Computed band gap and lattice parameter b for crystals of space group Pm

We calculated the band gap and lattice parameter b of 17 crystals of space group Pm. The calculations used MS2 and were run in VASP.

```
crystal      band gap (eV)  b (Å)
Bi4Se4I3Br           1.720   4.17
Cs2Y2S3O             2.325   3.93
Ni2Pt2Si3Ge          0.000   3.48
Pd2Pt2Si3Ge          0.000   3.57
SiSn5N8              0.696   3.33
Ti4CoNi3Si4          0.000   3.63
Rb2Y2S3O             2.650   3.90
Ta4CoNi3Si4          0.000   3.65
Zr4CoNi3Si4          0.000   3.78
Al3GaSb2As2          1.055   4.18
Ge5Sn3               0.000   4.24
Al3GaAs2P2           1.777   3.94
Pb2TeSe              0.396   4.44
Y2Tl2S3O             1.490   3.83
Ge5Pb3               0.000   4.04
K2Y2S3O              2.724   3.88
Si3Ge5               0.655   3.95
```

Across these crystals, the band gap says little about the lattice parameter b. Consider the series K2Y2S3O 2.724 eV, Rb2Y2S3O 2.650 eV, Cs2Y2S3O 2.325 eV. One element moves down its group, and the band gap goes down each time. Of the crystals in the table, 4 contain yttrium. They average 2.297 eV in band gap. The remaining crystals average 0.485 eV.